For 17 crystals that contain vanadium we calculated the c-axis product of resistivity and mean free path and Drude plasma energy with PBEsol, using VASP 6.6.1, and collected the results in the table below. Unlike the other columns, the mean atomic mass does not come from the calculations but from the formula of each crystal.

| crystal | structure | mean atomic mass (u) | c-axis product of resistivity and mean free path (×10⁻¹⁶ Ω m²) | Drude plasma energy (eV) |
|---|---|---|---|---|
| TaVCN | P-6m2 | 64.48 | 4.6 | 5.2 |
| VCr | P4/nmm | 51.47 | 6.1 | 7.2 |
| NbV | P4/mmm | 71.92 | 6.6 | 7.0 |
| Ta2VMo3 | P4/mmm | 116.78 | 7.5 | 7.7 |
| V3Mo2 | R-3m | 68.95 | 7.9 | 5.9 |
| VCr | P4/mmm | 51.47 | 8.5 | 6.5 |
| TaVN | P3m1 | 81.97 | 9.4 | 5.1 |
| TaNbVC3 | P3m1 | 60.14 | 9.7 | 5.4 |
| TaVSi2 | P-6m2 | 72.02 | 10.2 | 3.6 |
| NbVC2 | R-3m | 41.97 | 10.5 | 5.4 |
| V2GaC | R-3m | 45.90 | 11.6 | 4.1 |
| VSi2 | I4/mmm | 35.70 | 13.3 | 4.8 |
| TiVCN | R3m | 31.21 | 13.8 | 5.1 |
| ZrV2Si2 | I4/mmm | 49.86 | 13.9 | 3.9 |
| HfVWC2 | R3m | 87.46 | 15.4 | 4.2 |
| NbVN2 | P3m1 | 42.97 | 15.9 | 3.2 |
| VWCN | P3m1 | 65.20 | 34.8 | 2.1 |

- The c-axis product of resistivity and mean free path and the Drude plasma energy mostly move in opposite directions: a larger c-axis product of resistivity and mean free path usually comes with a lower Drude plasma energy.
- VCr (P4/mmm) and TaVCN go against this tendency. VCr (P4/mmm) has the larger c-axis product of resistivity and mean free path of the two (8.5 ×10⁻¹⁶ Ω m² against 4.6 ×10⁻¹⁶ Ω m²), yet its Drude plasma energy (6.5 eV) is higher than that of TaVCN (5.2 eV).
- TiVCN and TaVSi2 also go against the tendency. The c-axis product of resistivity and mean free path of TiVCN is 13.8 ×10⁻¹⁶ Ω m² and that of TaVSi2 is 10.2 ×10⁻¹⁶ Ω m², while their Drude plasma energies are 5.1 eV and 3.6 eV, so the Drude plasma energy of TiVCN is higher.
- The largest c-axis product of resistivity and mean free path here is that of VWCN, 34.8 ×10⁻¹⁶ Ω m², and the smallest is that of TaVCN, 4.6 ×10⁻¹⁶ Ω m².